Table of volume per atom, formation energy and density for crystals of space group P-62m

We calculated the volume per atom, formation energy and density of 11 crystals of space group P-62m with r2SCAN, using the unnamed code, and list them in the following table. The mean atomic mass was obtained from the formula of each crystal, not calculated.

| crystal | volume per atom (Å³) | mean atomic mass (u) | formation energy (eV/atom) | density (g/cm³) |
|---|---|---|---|---|
| Ti5V | 16.629 | 48.38 | 0.0770 | 4.83 |
| CaAgP | 19.898 | 59.64 | -0.8771 | 4.98 |
| Ti5Nb | 17.508 | 55.37 | 0.0585 | 5.25 |
| Lu3Sc5S | 24.074 | 86.86 | -0.4436 | 5.99 |
| Zr3Al3Cu2Pd | 16.899 | 65.35 | -0.6195 | 6.42 |
| Ti5Ta | 17.483 | 70.05 | 0.0582 | 6.65 |
| Zr3VRu3Si2 | 16.142 | 76.00 | -0.7712 | 7.82 |
| LaInPd | 24.177 | 120.05 | -0.8940 | 8.24 |
| TiIrSi | 14.428 | 89.39 | -1.0428 | 10.29 |
| Ta2NbN3 | 11.371 | 82.80 | -1.3567 | 12.09 |
| HfReSi | 15.655 | 130.93 | -0.8394 | 13.89 |

Ti5V sits at the bottom of the density range with 4.83 g/cm³, and HfReSi at the top with 13.89 g/cm³. A higher mean atomic mass mostly goes with a higher density, though not in every case. Lu3Sc5S runs against this trend: its mean atomic mass is higher than that of Ti5Ta (86.86 u against 70.05 u), yet its density is lower (5.99 g/cm³ against 6.65 g/cm³). Lu3Sc5S is less dense than Ti5Ta even though its atoms are heavier. The reason is that they take up more room, with a volume per atom of 24.074 Å³ against 17.483 Å³.